Calculated Sommerfeld coefficient, quasiparticle mass enhancement, maximum instantaneous d-shell moment and maximum lasting d-shell moment for crystals that contain titanium

Calculated Sommerfeld coefficient, quasiparticle mass enhancement, maximum instantaneous d-shell moment and maximum lasting d-shell moment are given for 7 crystals that contain titanium. The calculations were done with PBEsol+DMFT in w2dynamics. The crystal structures were relaxed beforehand with PBEsol. This is a different method. DMFT describes the paramagnet at 600 K.

| crystal | structure | Sommerfeld coefficient γ (mJ/(K²·mol of atoms)) | mass enhancement | max. instantaneous moment of a d shell (μB) | max. lasting moment of a d shell (μB) |
|---|---|---|---|---|---|
| Ti4Al3CoCu8 | P4/mmm | 3.7 | 1.56 | 1.692 | 0.7 |
| TiSe | NiAs type | 1.9 | 1.29 | 1.651 | 0.2 |
| TiGe | P2_13 | 2.8 | 1.17 | 1.642 | 0.2 |
| TiCo | CsCl type | 4.8 | 1.60 | 1.623 | 0.4 |
| TiCoGe | P-62m | 2.8 | 1.38 | 1.614 | 0.2 |
| Ti3NiS6 | R-3 | 1.0 | 1.35 | 1.508 | 0.3 |
| Zr2HfTiN2 | Amm2 | 1.3 | 1.06 | 1.503 | 0.1 |

The quasiparticle mass enhancement ranges from 1.06 for Zr2HfTiN2 to 1.60 for TiCo. In most cases, a larger maximum lasting d-shell moment goes with a larger quasiparticle mass enhancement. Exceptions may occur. One exception is Ti4Al3CoCu8 compared with TiCo: Ti4Al3CoCu8 has the larger maximum lasting d-shell moment of the two (0.7 μB against 0.4 μB), yet its quasiparticle mass enhancement is smaller (1.56 against 1.60). Averaged over the 3 crystals that contain cobalt, the quasiparticle mass enhancement is 1.51. Averaged over the others, it is 1.22.